For 13 crystals of space group P3m1 that contain nitrogen, the volume per atom and formation energy were calculated with PBE in VASP 6.6.1, and the table gathers the results.

```json
[
  {"crystal": "Hf5NbC3N3", "volume per atom (Å³)": 11.934, "formation energy (eV/atom)": -1.3477},
  {"crystal": "Ti8V2C3N3", "volume per atom (Å³)": 11.532, "formation energy (eV/atom)": -0.9691},
  {"crystal": "HfCdSbN", "volume per atom (Å³)": 25.158, "formation energy (eV/atom)": -0.0011},
  {"crystal": "Ga3InN4", "volume per atom (Å³)": 12.809, "formation energy (eV/atom)": -0.2691},
  {"crystal": "AlGa5In2N8", "volume per atom (Å³)": 12.655, "formation energy (eV/atom)": -0.3795},
  {"crystal": "MgGeSbN", "volume per atom (Å³)": 21.307, "formation energy (eV/atom)": -0.1202},
  {"crystal": "HfTi2TaN4", "volume per atom (Å³)": 10.440, "formation energy (eV/atom)": -1.5014},
  {"crystal": "Ga3In3As2N4", "volume per atom (Å³)": 17.661, "formation energy (eV/atom)": 0.0144},
  {"crystal": "Hf2NbMoN4", "volume per atom (Å³)": 11.282, "formation energy (eV/atom)": -0.9964},
  {"crystal": "ScGa2In3N6", "volume per atom (Å³)": 14.413, "formation energy (eV/atom)": -0.3175},
  {"crystal": "Ni2BrN", "volume per atom (Å³)": 14.566, "formation energy (eV/atom)": 0.2517},
  {"crystal": "Ta2W3CN4", "volume per atom (Å³)": 10.659, "formation energy (eV/atom)": -0.4899},
  {"crystal": "GaIn5N6", "volume per atom (Å³)": 15.382, "formation energy (eV/atom)": 0.0379}
]
```

HfTi2TaN4 has the lowest formation energy in the set, -1.5014 eV/atom, while that of Ni2BrN is the highest, at 0.2517 eV/atom. Where the formation energy is higher, the volume per atom is usually larger too. Ni2BrN and HfCdSbN do not fit the pattern. The formation energy of Ni2BrN, 0.2517 eV/atom, is higher than that of HfCdSbN, -0.0011 eV/atom, but its volume per atom is smaller: 14.566 Å³ versus 25.158 Å³. Those that contain hafnium, 4 in all, reach a mean formation energy of -0.9617 eV/atom, while the remaining crystals average -0.2490 eV/atom.